# Density of states near the Fermi level, formation energy and density for a set of crystals that contain germanium

The table lists the density of states near the Fermi level, formation energy and density of 11 crystals that contain germanium. All values were calculated with PBEsol in GPAW.

\begin{tabular}{lrrr}
\hline
crystal & DOS within 0.2 eV of the Fermi level (states/eV per atom) & formation energy (eV/atom) & density (g/cm³) \\
\hline
Si3GeC (Cm) & 0.1 & 0.2220 & 3.4 \\
Ge2Sn (I4\_1/amd) & 0.1 & 0.0423 & 5.5 \\
Si2GeSn (P-6m2) & 0.1 & 0.1140 & 4.3 \\
CoPtSiGe (Pm) & 0.3 & -0.5633 & 10.7 \\
GeSnP2 (I-42d) & 0.3 & 0.1274 & 4.9 \\
CoNi2PdGe4 (Pm) & 0.3 & -0.3827 & 8.7 \\
Ga2Ge (I4/mcm) & 0.4 & 0.0977 & 6.2 \\
PtGe4 (P4/nbm) & 0.4 & -0.1622 & 9.2 \\
Fe2CoGe (F-43m) & 0.5 & -0.1937 & 9.0 \\
Ti2Pd3MoGe3 (Amm2) & 0.8 & -0.5664 & 8.9 \\
CeNi2Ge2 (I4/mmm) & 1.5 & -0.6962 & 8.3 \\
\hline
\end{tabular}

The density is highest for CoPtSiGe (10.7 g/cm³) and lowest for Si3GeC (3.4 g/cm³). The formation energy and the density tend to move in opposite directions. A higher formation energy mostly goes with a lower density.

Compare PtGe4 and CeNi2Ge2. PtGe4 has a higher formation energy, -0.1622 eV/atom against -0.6962 eV/atom. Yet its density is higher, 9.2 g/cm³ against 8.3 g/cm³. Split the table into the 3 crystals that contain tin and the rest. The mean density is 4.9 g/cm³ for the first group and 8.1 g/cm³ for the second.